## Crystals of space group P3m1 compared by estimated Vickers hardness and lattice parameter a

Below are 9 crystals of space group P3m1 with their estimated Vickers hardness and lattice parameter a, all calculated with LDA using CP2K 2026.2.

| crystal | estimated Vickers hardness (GPa) | a (Å) |
|---|---|---|
| GaAlN2 | 18 | 3.123 |
| AlGaInN3 | 13 | 3.239 |
| GaB2SbAs2 | 11 | 3.663 |
| AlGaInP3 | 7 | 3.929 |
| GaAlAs2 | 7 | 3.968 |
| Ga3SbP2 | 6 | 3.974 |
| AlGaInAs3 | 6 | 4.074 |
| In2AsP | 5 | 4.191 |
| AlGa2Sb3 | 5 | 4.295 |

Across AlGaInN3 13 GPa, AlGaInP3 7 GPa, AlGaInAs3 6 GPa, where one element moves down its group, the estimated Vickers hardness drops step by step. As a tendency, the estimated Vickers hardness is lower where the lattice parameter a is larger. Averaged over the 3 crystals that contain phosphorus, the estimated Vickers hardness is 6 GPa, against 10 GPa for the others.